## Band gap and ionisation energy in a set of films with (010) faces

Calculations with HSE06@PBE, run in GPAW 26.7.0, provide the band gap and ionisation energy of the 15 films with (010) faces listed below. The crystal structures used in these calculations had previously been relaxed with r2SCAN.

```json
[
  {"crystal": "LaCO(010)", "crystal structure": "C2/m", "film": "5.9 Å", "band gap (eV)": 4.31, "ionisation energy (eV)": 5.14},
  {"crystal": "InI(010)", "crystal structure": "Cmcm", "film": "6.2 Å", "band gap (eV)": 2.73, "ionisation energy (eV)": 5.19},
  {"crystal": "TlAgTe(010)", "crystal structure": "Pnma", "film": "7.3 Å", "band gap (eV)": 1.26, "ionisation energy (eV)": 5.07},
  {"crystal": "PbSnS2(010)", "crystal structure": "Amm2", "film": "8.1 Å", "band gap (eV)": 1.72, "ionisation energy (eV)": 5.57},
  {"crystal": "In2O3(010)", "crystal structure": "Pbcn", "film": "8.3 Å", "band gap (eV)": 1.65, "ionisation energy (eV)": 7.61},
  {"crystal": "Ca2PbO4(010)", "crystal structure": "Pbam", "film": "14.6 Å", "band gap (eV)": 2.81, "ionisation energy (eV)": 6.05},
  {"crystal": "MgZn2Se3(010)", "crystal structure": "Imm2", "film": "18.3 Å", "band gap (eV)": 2.86, "ionisation energy (eV)": 6.68},
  {"crystal": "Ba3P4(010)", "crystal structure": "Fdd2", "film": "13.8 Å", "band gap (eV)": 1.04, "ionisation energy (eV)": 3.11},
  {"crystal": "BaCl2(010)", "crystal structure": "Pnma", "film": "9.4 Å", "band gap (eV)": 6.26, "ionisation energy (eV)": 7.66},
  {"crystal": "Al4GaAs5(010)", "crystal structure": "Cm", "film": "6.0 Å", "band gap (eV)": 1.04, "ionisation energy (eV)": 5.74},
  {"crystal": "CaH2(010)", "crystal structure": "Pnma", "film": "7.1 Å", "band gap (eV)": 4.28, "ionisation energy (eV)": 5.21},
  {"crystal": "Au2O3(010)", "crystal structure": "Fdd2", "film": "9.6 Å", "band gap (eV)": 1.24, "ionisation energy (eV)": 7.48},
  {"crystal": "Ga2InAs3(010)", "crystal structure": "Cmc2_1", "film": "10.6 Å", "band gap (eV)": 1.45, "ionisation energy (eV)": 5.22},
  {"crystal": "AlGa2As2P(010)", "crystal structure": "Cm", "film": "4.0 Å", "band gap (eV)": 2.54, "ionisation energy (eV)": 5.94},
  {"crystal": "InAlN2(010)", "crystal structure": "Cm", "film": "8.3 Å", "band gap (eV)": 2.12, "ionisation energy (eV)": 6.08}
]
```

The ionisation energy ranges from 3.11 eV for Ba3P4(010) to 7.66 eV for BaCl2(010). In these data the ionisation energy shows no consistent dependence on the band gap. A similar band gap does not imply a similar ionisation energy: TlAgTe(010) and Au2O3(010) have band gaps of 1.26 eV and 1.24 eV but ionisation energies of 5.07 eV and 7.48 eV.